## Calculated maximum shift of a host atom, maximum gap near the Fermi level and outward shift of the neighbours for point defects in crystals that contain zinc

Calculated maximum shift of a host atom, maximum gap near the Fermi level and outward shift of the neighbours for 11 point defects in crystals that contain zinc are tabulated here. Method: PBE, program: VASP 6.6.1.

| crystal | crystal structure | defect | max. shift of a host atom (Å) | max. gap near the Fermi level (eV) | mean outward shift of neighbours (Å) |
|---|---|---|---|---|---|
| MgZnCdO3 | P3m1 | Zn-on-Mg antisite, cell of 24 atoms | 0.027 | 0.5 | 0.025 |
| Zn3TeSeS | P3m1 | Zn vacancy (next to 3 S and 1 Se), cell of 23 atoms | 0.150 | 1.1 | −0.005 |
| Mg2ZnO3 | Immm | Zn vacancy, cell of 29 atoms | 0.153 | 3.1 | 0.117 |
| Mg3ZnF8 | Pmmm | F vacancy (site 2 of 4), cell of 35 atoms | 0.176 | 3.1 | −0.097 |
| ZnCdTeSe | P3m1 | Cd vacancy, cell of 35 atoms | 0.212 | 0.8 | −0.189 |
| MgZnCd2O4 | Pm | Zn-on-Cd antisite (site 2 of 2), cell of 32 atoms | 0.216 | 0.6 | −0.185 |
| MgZnO2 | P3m1 | O vacancy (next to 4 Zn), cell of 31 atoms | 0.256 | 1.9 | −0.169 |
| ZnBeO2 | I-42d | O vacancy, cell of 31 atoms | 0.328 | 1.8 | 0.280 |
| ZnSiO3 | Imm2 | Si-on-Zn antisite, cell of 30 atoms | 0.342 | 1.5 | 0.071 |
| Zn2SeS | P3m1 | Se vacancy, −3% biaxial strain in the (0001) plane, cell of 35 atoms | 0.600 | 1.7 | −0.262 |
| ZnSe | wurtzite | Se vacancy, +2% biaxial strain in the (0001) plane, cell of 35 atoms | 0.835 | 1.3 | −0.076 |

No clear link between the outward shift of the neighbours and the maximum gap near the Fermi level is visible here. The 3 crystals that contain cadmium have a mean maximum gap near the Fermi level of 0.6 eV. The others average 1.9 eV.